Lattice parameter c, formation energy and mean nearest-neighbour distance of crystals with the wurtzite structure

We calculated the lattice parameter c, formation energy and mean nearest-neighbour distance of 14 crystals with the wurtzite structure at the PBE level with VASP. The values are listed in the table below.

```
crystal	c (Å)	formation energy (eV/atom)	mean nearest-neighbour distance (Å)
ZnO	5.31	-1.4371	2.003
VN	5.48	-0.8149	1.868
GeS	5.60	-0.1062	2.469
HfN	5.64	-1.3058	2.121
BeS	5.67	-1.0537	2.110
CdO	5.82	-1.0132	2.227
BSb	6.13	0.3766	2.280
CuCl	6.32	-0.4073	2.332
CuSe	6.64	-0.1160	2.379
CrSe	6.85	-0.1609	2.514
InP	6.90	-0.2292	2.578
HgTe	7.72	-0.1561	2.881
InSi	7.72	0.4817	2.594
NbAs	8.36	0.0903	2.529
```

Crystals with a larger lattice parameter c generally also have a larger mean nearest-neighbour distance, although the trend is not without exceptions. CdO and GeS depart from this trend: CdO has the larger lattice parameter c (5.82 Å against 5.60 Å), yet its mean nearest-neighbour distance is smaller (2.227 Å against 2.469 Å).